### Data set: films with (010) faces and their electron affinity and band gap

The electron affinity and band gap of 14 films with (010) faces are given below. These values come from calculations with r2SCAN in VASP.

| crystal | crystal structure | film | electron affinity (eV) | band gap (eV) |
|---|---|---|---|---|
| Y2Si2O7(010) | P2_1/c | 10.8 Å | 1.9 | 4.77 |
| KSeCN(010) | Pbcm | 16.7 Å | 1.6 | 4.18 |
| ScAlN2(010) | Pna2_1 | 13.7 Å | 1.7 | 3.06 |
| Mg5ZnO6(010) | Cmmm | 19.0 Å | 1.4 | 3.01 |
| Zn5TeSeS3(010) | Imm2 | 3.9 Å | 3.1 | 2.27 |
| Ti2N2O(010) | Cc | 10.2 Å | 4.6 | 1.93 |
| Ta2O5(010) | Cmmm | 19.5 Å | 4.5 | 1.38 |
| TlAgSe(010) | Pnma | 4.6 Å | 2.9 | 1.16 |
| V2Mn2O7(010) | C2/m | 4.3 Å | 4.0 | 0.98 |
| Sc5GaN6(010) | C2/m | 14.1 Å | 2.6 | 0.91 |
| LaAsTe(010) | Pnma | 8.3 Å | 3.4 | 0.90 |
| Mg2ZnHgO4(010) | Amm2 | 15.9 Å | 5.0 | 0.77 |
| Si5Sn(010) | Imm2 | 17.8 Å, H-capped | 3.7 | 0.72 |
| Al2InSb2As(010) | Cm | 6.6 Å | 4.7 | 0.44 |

The largest electron affinity in the table belongs to Mg2ZnHgO4(010), at 5.0 eV. The smallest belongs to Mg5ZnO6(010), at 1.4 eV. There is a general trend between the electron affinity and the band gap. It is not strict, but a larger electron affinity mostly means a smaller band gap. An example against the trend is Ti2N2O(010) compared with Sc5GaN6(010). With 4.6 eV against 2.6 eV, Ti2N2O(010) has the larger electron affinity. Its band gap, however, is larger: 1.93 eV against 0.91 eV. Next, compare Y2Si2O7(010) with Mg5ZnO6(010). This comparison also goes against the tendency. The electron affinity is 1.9 eV for Y2Si2O7(010) and 1.4 eV for Mg5ZnO6(010), so the electron affinity of Y2Si2O7(010) is larger. The band gap is 4.77 eV for Y2Si2O7(010) and 3.01 eV for Mg5ZnO6(010). Thus the band gap of Y2Si2O7(010) is larger than that of Mg5ZnO6(010).